# Computed lattice parameter a and band gap of crystals of space group P31m that contain sulfur

For 17 crystals of space group P31m that contain sulfur we calculated the lattice parameter a and band gap with PBE in the unnamed code, and the results are gathered in the table below.

```
crystal         a (Å)  band gap (eV)
Cd3Hg3Te2SeS3  7.6139            0.0
Cd3Hg3TeSe2S3  7.5351            0.0
Hg6Te2SeS3     7.6574            0.0
Zn3Hg3Te2Se3S  7.4174            0.0
Zn3Hg3TeSe3S2  7.2870            0.0
CdHg5S6        7.3280            0.0
Cd6Te2SeS3     7.5903            0.3
Zn6Te3SeS2     7.1766            0.3
Zn6Te3Se2S     7.2335            0.4
Cd6TeSe2S3     7.5064            0.5
Zn6Te2SeS3     7.0225            0.7
MgZn3Sn2Se3S3  6.8587            0.7
Mg2Zn3SnSe3S3  6.9631            0.9
Zn3Pb3TeSe3S2  7.1609            0.9
MgZn3Cd2Se3S3  7.0420            1.0
Mg2Zn3CdSe3S3  7.0097            1.3
Mg3Zn3TeSe3S2  7.1631            1.6
```

As a rule of thumb for this table, a larger band gap goes along with a smaller lattice parameter a, though not in every case. Mg3Zn3TeSe3S2 and MgZn3Sn2Se3S3 break the pattern: Mg3Zn3TeSe3S2 has the larger band gap of the two (1.6 eV versus 0.7 eV), and still its lattice parameter a (7.1631 Å) is larger than that of MgZn3Sn2Se3S3 (6.8587 Å). Splitting the table helps here: the 11 crystals that contain zinc reach a mean lattice parameter a of 7.1213 Å, and the remaining ones 7.5385 Å. The series Zn6Te2SeS3 7.0225 Å, Cd6Te2SeS3 7.5903 Å, Hg6Te2SeS3 7.6574 Å replaces one element by the next heavier one in its group, and the lattice parameter a increases each time.

The calculations cannot confirm that all of these crystals can be produced, and some of them have so far existed only on paper.